For this table we took 10 crystals that contain lithium and ran HSE06 calculations in the unnamed plane-wave code to get their band gaps. Before any of this, the crystal structures had been relaxed with r2SCAN. The mean atomic mass in the table was not a calculated result. It followed directly from the formula.

```
crystal           structure  mean atomic mass (u)  band gap (eV)
Rb2LiSbI6             Fm-3m                106.10          2.258
Li2YSbTe4              P2/m                 91.87          1.288
LiGaTe2                P3m1                 82.97          0.321
LiAlTe2                P3m1                 72.28          1.229
LiSnP                P4/nmm                 52.21          0.000
LiTaO3     cubic perovskite                 47.18          3.799
LiNbO2             P6_3/mmc                 32.96          2.412
LiNbO3                 P4mm                 29.57          3.437
LiScO2             P6_3/mmc                 20.97          5.317
Li2S           antifluorite                 15.31          4.334
```

The largest band gap in the table belonged to LiScO2 (5.317 eV), and the smallest band gap belonged to LiSnP (0.000 eV). On the whole, band gap and mean atomic mass pulled in opposite directions here. Where the band gap was larger, the mean atomic mass was mostly lower. An exception we marked was Rb2LiSbI6. Its band gap of 2.258 eV was larger than the 0.000 eV of LiSnP, but its mean atomic mass of 106.10 u came out higher than the 52.21 u of LiSnP. We grouped together the 4 crystals that contain oxygen. Their band gap averaged 3.741 eV, while the other crystals averaged 1.572 eV.